Computed Fermi velocity and density of states near the Fermi level for a set of crystals that contain selenium

For 11 crystals that contain selenium, we report the Fermi velocity and density of states near the Fermi level as obtained from calculations with rev-vdW-DF2, run in VASP. The calculations start from crystal structures that had previously been relaxed with PBE+D3(BJ). The mean atomic mass in the table is not a result of the calculations but follows directly from the chemical formula.

\begin{tabular}{lrrrr}
\hline
crystal & structure & mean Fermi velocity (×10⁵ m/s) & mean atomic mass (u) & DOS within 0.2 eV of the Fermi level (states/eV per atom) \\
\hline
CuSe & P4/nmm & 4.7 & 71.26 & 0.68 \\
GaAgTeSe & R3m & 4.6 & 96.04 & 0.68 \\
VSe2 & CdI2 type & 3.1 & 69.63 & 0.76 \\
CuSe & NiAs type & 6.2 & 71.26 & 0.57 \\
ZrTeSe & P3m1 & 4.2 & 99.27 & 0.26 \\
ReSeS & R3m & 3.5 & 99.08 & 0.69 \\
TaSe2 & CdI2 type & 5.7 & 112.96 & 0.49 \\
NbSeS & R3m & 2.3 & 67.98 & 0.89 \\
TiSe2 & CdI2 type & 4.2 & 68.60 & 0.32 \\
NaGaTeSe & R3m & 3.6 & 74.82 & 0.83 \\
CuSbSe2 & P4mm & 9.2 & 85.81 & 0.24 \\
\hline
\end{tabular}

Of all entries, CuSbSe2 has the highest Fermi velocity, at 9.2 ×10⁵ m/s, while NbSeS has the lowest Fermi velocity, at 2.3 ×10⁵ m/s. Across the table, crystals with a higher density of states near the Fermi level tend to have a lower Fermi velocity, although the trend is not strict. Set against ZrTeSe, CuSe (NiAs type) breaks the pattern: with 0.57 states/eV per atom its density of states near the Fermi level is higher than the 0.26 states/eV per atom of ZrTeSe, but with 6.2 ×10⁵ m/s its Fermi velocity is higher than the 4.2 ×10⁵ m/s of ZrTeSe.